This entry records calculated surface energy and work function for 7 films with (100) faces. All values were obtained with PBEsol as implemented in GPAW.

| crystal | crystal structure | film | surface energy (J/m²) | work function (eV) |
|---|---|---|---|---|
| CeRh2P2(100) | P4/nmm | 6.2 Å | 1.49 | 4.007 |
| TiCu(100) | P4/nmm | 4.6 Å | 2.27 | 3.753 |
| FeS2(100) | Pnnm | 6.6 Å | 2.17 | 4.852 |
| Te(100) | Cmmm | 11.3 Å | 0.34 | 4.692 |
| Zr2CN(100) | P4/nmm | 9.8 Å | 3.28 | 3.025 |
| LuOs2Si2(100) | I4/mmm | 4.1 Å | 2.55 | 4.657 |
| CuSe2(100) | Pnnm | 12.4 Å | 0.54 | 5.017 |

- A higher surface energy generally goes together with a smaller work function in this table.
- The tendency does not hold for FeS2(100) and CeRh2P2(100). Although the surface energy of FeS2(100) is higher (2.17 J/m², compared with 1.49 J/m²), its work function of 4.852 eV is larger than the 4.007 eV of CeRh2P2(100).
- The work function ranges from 3.025 eV for Zr2CN(100) to 5.017 eV for CuSe2(100).